## Table of minimum direct gap, electron affinity and ionisation energy for films that contain boron

These are my LDA results from CP2K 2026.2 for 8 films that contain boron, listing the minimum direct gap, electron affinity and ionisation energy of each. Before these calculations, the geometries had already been relaxed with PBE.

| crystal | crystal structure | film | minimum direct gap (eV) | electron affinity (eV) | ionisation energy (eV) |
|---|---|---|---|---|---|
| AlBN2(11-20) | P3m1 | 8.6 Å | 2.78 | 2.603 | 5.37 |
| LaBO3(010) | P2_1/m | 5.1 Å | 3.62 | 3.169 | 6.74 |
| AlBSbAs(11-20) | R3m | 3.9 Å | 1.15 | 4.183 | 5.31 |
| AlGaInBSb4(010) | Cm | 10.7 Å | 0.72 | 4.276 | 4.89 |
| BN(110) | zinc blende | 5.1 Å | 3.15 | 4.422 | 6.85 |
| BP(10-10) | wurtzite | 5.5 Å | 1.73 | 4.762 | 5.76 |
| LaB5C(110) | P4mm | 5.9 Å | 0.45 | 4.837 | 5.08 |
| BAs(110) | zinc blende | 20.4 Å | 1.52 | 4.869 | 5.23 |

BN(110) has the highest ionisation energy in the table at 6.85 eV, and AlGaInBSb4(010) has the lowest ionisation energy at 4.89 eV. In general, the ionisation energy and the minimum direct gap go up together here. Where the ionisation energy is higher, the minimum direct gap tends to be larger too.

One case that doesn't fit is AlBSbAs(11-20) compared with BAs(110). The ionisation energy of AlBSbAs(11-20) is 5.31 eV and that of BAs(110) is 5.23 eV, but the minimum direct gap of AlBSbAs(11-20) (1.15 eV) is smaller than the 1.52 eV of BAs(110). Averaged over the 3 crystals that contain aluminium, the ionisation energy is 5.19 eV. For the rest it is 5.93 eV.